### Calculated values: work function and density of states near the Fermi level of films that contain iridium

All values below are calculated results, not measurements: work function and density of states near the Fermi level of 6 films that contain iridium, obtained with PBE using GPAW 26.7.0. Structures were not relaxed at this level but taken from an LDA relaxation.

```
crystal          crystal structure                    film  work function (eV)  DOS within 0.2 eV of the Fermi level (states/eV per atom)
TiIrO4(100)                   Cmmm                   6.4 Å               5.595                                                        0.5
PtIrGe2(100)                Pmn2_1                   9.1 Å               4.759                                                        0.5
InIrBi(110)           half-Heusler                  11.4 Å               4.313                                                        0.5
Al6CuIrMo(100)                I4mm                   6.0 Å               4.332                                                        0.6
Mn3Al3Ir2(0001)                  –  8 Å, Al at the surface               4.601                                                        0.9
Mn3Ir(0001)                      –  8 Å, Mn at the surface               5.014                                                        1.1
```

Work function and density of states near the Fermi level show no clear relation in this table.